## Properties of crystals of the CsCl type: net spin moments per atom

The following entries cover 10 crystals of the CsCl type. Their net spin moments per atom are calculated values, obtained with WC in FLEUR. The crystal structures had previously been relaxed with PBEsol. The column of mean atomic mass is fixed by the formula of each crystal and is not a computed result.

| crystal | mean atomic mass (u) | net moment per atom (μB) |
|---|---|---|
| MnRh | 79 | 0.0 |
| NiCu | 61 | 0.0 |
| BeCo | 34 | 0.2 |
| CoSi | 44 | 0.2 |
| CoPt | 127 | 1.1 |
| MnFe | 55 | 1.5 |
| FePd | 81 | 1.7 |
| FePt | 125 | 1.7 |
| FeNi | 57 | 1.7 |
| MnNi | 57 | 2.1 |

No consistent connection between the net spin moment per atom and the mean atomic mass can be seen among these crystals. Among the entries, 4 crystals contain iron. Their mean net spin moment per atom is 1.6 μB, while that of the others is 0.6 μB.